Gap between filled and empty levels and maximum atomic spin moment of point defects in crystals that contain chlorine

The table lists gap between filled and empty levels and maximum atomic spin moment for 6 point defects in crystals that contain chlorine. All values were calculated with RPBE in SIESTA 5.4.2. All crystals were relaxed with PBEsol first.

| crystal | crystal structure | defect | gap between filled and empty levels (eV) | max. spin moment of an atom (μB) |
|---|---|---|---|---|
| K2BrCl | R-3m | Br vacancy, cell of 27 atoms | 0.022 | 0.13 |
| Cs3Rb3IBr2Cl3 | Cmm2 | Cs vacancy (next to 2 Br, 4 Cl, 4 Cs, 2 I and 2 Rb), cell of 35 atoms | 0.000 | 0.19 |
| PbCl2 | – | 4.17% Te, sheet | 0.000 | 0.63 |
| Cs4IClF2 | P4/m | Te-doped, cell of 32 atoms | 0.442 | 0.75 |
| CdHClO | P6_3mc | H vacancy, cell of 31 atoms | 0.464 | 0.85 |
| LuYCl6 | – | S-doped, sheet, cell of 32 atoms | 0.937 | 0.90 |

Gap between filled and empty levels and maximum atomic spin moment tend to rise together. A larger gap between filled and empty levels usually comes with a larger maximum atomic spin moment. Against the trend, the Br vacancy in K2BrCl has a larger gap between filled and empty levels than PbCl2 with 4.17% Te, 0.022 eV against 0.000 eV, and a maximum atomic spin moment that is smaller, 0.13 μB against 0.63 μB.